Results for crystals of space group R-3m: density, net spin moment per atom, Fermi velocity and volume per atom

The table below lists the density, net spin moment per atom, Fermi velocity and volume per atom of 8 crystals of space group R-3m, as calculated with PBEsol in GPAW 26.7.0.

| crystal | density (g/cm³) | net moment per atom (μB) | mean Fermi velocity (×10⁵ m/s) | volume per atom (Å³) |
|---|---|---|---|---|
| FeRu | 10.71 | 0.8 | 3.782 | 12.168 |
| CoMo | 10.01 | 0.2 | 4.279 | 12.845 |
| CoGe | 8.86 | 0.1 | 3.478 | 12.330 |
| MnCo3 | 8.74 | 1.9 | 2.637 | 11.007 |
| CrMoC2 | 7.66 | 0.4 | 3.543 | 9.323 |
| ZnCrTe2 | 6.97 | 0.8 | 4.376 | 22.189 |
| Fe2PBr | 6.34 | 0.5 | 1.440 | 14.584 |
| MgCoO2 | 5.20 | 0.8 | 1.316 | 9.208 |

Within this set of crystals, the density does not depend on the net spin moment per atom in any evident manner. Of the crystals in the table, MnCo3 has the largest net spin moment per atom, at 1.9 μB, and CoGe the smallest net spin moment per atom, at 0.1 μB.